Results for crystals of space group Amm2 that contain boron: lattice parameter c and minimum optical phonon frequency

Listed here are the lattice parameter c and minimum optical phonon frequency of 17 crystals of space group Amm2 that contain boron, as obtained from SevenNet-l3i5 calculations run in SevenNet 0.13.0.

```
crystal,c (Å),min. optical phonon at Γ (cm⁻¹)
CoNi2B3,7.2303,91.94
CoPtB2,7.3487,-167.46
FeCoB2,7.4136,204.93
MnCoB2,7.4229,190.10
Fe3OsB8,7.7073,109.85
Fe2WB3,7.9703,108.73
Rh3OsB8,7.9747,134.74
Ru3OsB8,8.1367,113.66
TaNbB2,8.7442,168.31
Na3Ta2NbB2O12,8.7937,-88.19
Ta2NbTl3B2O12,8.9816,-133.88
CsB3C5,9.1560,52.76
KB3C5,9.1597,70.19
RbB3C5,9.1617,51.42
BaB3C5,9.2043,84.83
B4AsP3,9.2436,136.28
B4BiP3,9.6413,121.68
```

For this set of crystals, the minimum optical phonon frequency and the lattice parameter c appear to vary independently of each other. The mean lattice parameter c is 7.3539 Å for the 4 crystals that contain cobalt and 8.7596 Å for all others. The series KB3C5 9.1597 Å, RbB3C5 9.1617 Å, CsB3C5 9.1560 Å replaces one element by the next heavier member of its group each time. The lattice parameter c goes up at some steps and down at others. The table lists the phonon frequencies. A value below zero should be understood as an imaginary frequency, which shows that this form of the structure is not stable.